## Films that contain copper: mean nearest-neighbour distance and surface energy

I ran MACE-MPA-0 calculations in MACE for 16 films that contain copper. The table gives their mean nearest-neighbour distance and surface energy.

```
crystal           crystal structure    film  mean nearest-neighbour distance (Å)  surface energy (J/m²)
Al6Cu(100)                     C2/m  11.2 Å                                2.655                   0.80
Al2Cu(110)                     Immm   9.0 Å                                2.640                   0.60
Cu3AuSn4(10-10)               P-3m1   3.7 Å                                2.618                   0.50
Al2CuRu(110)                 P4/mmm   6.4 Å                                2.563                   1.64
BaCuRuAs2(100)                I-4m2   4.1 Å                                2.524                   0.63
Al3Cu4(11-20)                  R-3m   4.0 Å                                2.510                   1.15
NiCu6(100)                     C2/m   8.3 Å                                2.497                   1.47
Al3Cu2(10-10)                 P-3m1   3.6 Å                                2.491                   1.35
NiCu(110)                    P4/nmm   5.3 Å                                2.466                   1.90
GaCuTeSe(010)                    Cc   8.3 Å                                2.451                   0.31
ScCuP2(100)                  P4/nmm   5.4 Å                                2.438                   1.37
GaCuSe2(110)                  I-42d  13.8 Å                                2.411                   0.37
Ca2CuO3(001)                   Immm  18.1 Å                                2.079                   0.73
AlInCu2O4(11-20)              P-3m1   4.6 Å                                1.877                   0.89
Cu2O(111)                     Pn-3m   7.5 Å                                1.859                   0.79
AlCuO2(11-20)              P6_3/mmc   5.7 Å                                1.824                   1.17
```

Mean nearest-neighbour distance and surface energy don't seem to be related here in any clear way. The mean nearest-neighbour distance of Al6Cu(100) is the largest here, 2.655 Å. The mean nearest-neighbour distance of AlCuO2(11-20) is the smallest, 1.824 Å.